The following table presents calculated values of the density of states near the Fermi level and substitution energy for 7 phosphorus-doped crystals. The calculations were performed in Quantum ESPRESSO 7.5 with PBE.

```
crystal    crystal structure                                                               defect  DOS within 0.4 eV of the Fermi level (states/eV per atom)  substitution energy (eV)
TaSiC2                  P3m1                                            P-doped, cell of 36 atoms                                                       0.36                      -0.4
ZrTiN2                P4/mmm                                            P-doped, cell of 32 atoms                                                       0.44                       3.8
ZrTi3N4                 Cmmm                                            P-doped, cell of 32 atoms                                                       0.43                       3.1
Zr3O                    R-3c                                            P-doped, cell of 32 atoms                                                       0.67                       3.7
Cu4SbAs                 P4mm  P-doped, +2.25% biaxial strain in the (001) plane, cell of 24 atoms                                                       0.33                       0.1
ZrHfGe2S2               P4mm                                            P-doped, cell of 24 atoms                                                       0.17                       0.6
MoN                  WC type                                            P-doped, cell of 36 atoms                                                       0.54                       0.9
```

As a general tendency, rather than a rule, the crystals with a higher substitution energy are also those with a higher density of states near the Fermi level. P-doped ZrHfGe2S2 departs from this tendency: its substitution energy is higher than that of P-doped TaSiC2 (0.6 eV against -0.4 eV), yet its density of states near the Fermi level is lower (0.17 states/eV per atom against 0.36 states/eV per atom). Among these crystals, the density of states near the Fermi level is highest for P-doped Zr3O (0.67 states/eV per atom) and lowest for P-doped ZrHfGe2S2 (0.17 states/eV per atom).

The defects considered are neutral. Their energies are given for atoms exchanged with the pure elements.